The table lists electron affinity and band gap for 20 films with (010) faces, calculated with PBE in Quantum ESPRESSO.

```
crystal          crystal structure                    film  electron affinity (eV)  band gap (eV)
Si2SeC2O7(010)                   –  8 Å, Se at the surface                    3.65            2.3
Ti2N2O(010)                     Cc                   5.2 Å                    4.23            1.6
BaCl2(010)                    Pnma                   7.1 Å                    2.16            5.2
CaMgC4(010)                     Cm                   3.7 Å                    3.49            3.2
AlInO3(010)                     Cc                  12.3 Å                    4.42            2.1
InSbTe3(010)                    Cc                  12.2 Å                    4.21            0.9
Li2ZrO3(010)                  C2/c                   4.5 Å                    2.95            1.8
ScAl2InO6(010)              P2_1/c                   5.1 Å                    3.91            2.2
LiSbSe2(010)                P2_1/m                   8.6 Å                    4.53            0.5
CuAgS(010)                    Cmcm                   3.4 Å                    4.02            1.2
YNbO4(010)                    C2/c                   5.5 Å                    3.09            4.0
ZrHfO4(010)                   Pmmn                   3.6 Å                    2.48            3.7
Si3Ge(010)                    Imm2        19.3 Å, H-capped                    3.97            0.4
Al4SbAs3(010)                   Cm                  10.4 Å                    4.44            0.7
AlBN2(010)                      Cm                   8.2 Å                    2.73            2.0
AlGa2Sb2As(010)                  –  9 Å, As at the surface                    3.91            0.8
Ge2Sn(010)                    Imm2         6.4 Å, H-capped                    3.99            0.7
AlGa2P2N(010)                    –   7 Å, P at the surface                    3.79            1.7
AlInCu2O4(010)                C2/m                   4.6 Å                    4.34            0.4
ScAl2GaN4(010)                  Cm                   4.9 Å                    3.12            1.7
```

There is a general tendency for a larger band gap to go with a smaller electron affinity. The tendency does not hold for AlInO3(010) and AlGa2Sb2As(010). Although the band gap of AlInO3(010) is larger (2.1 eV compared with 0.8 eV), its electron affinity of 4.42 eV is larger than the 3.91 eV of AlGa2Sb2As(010).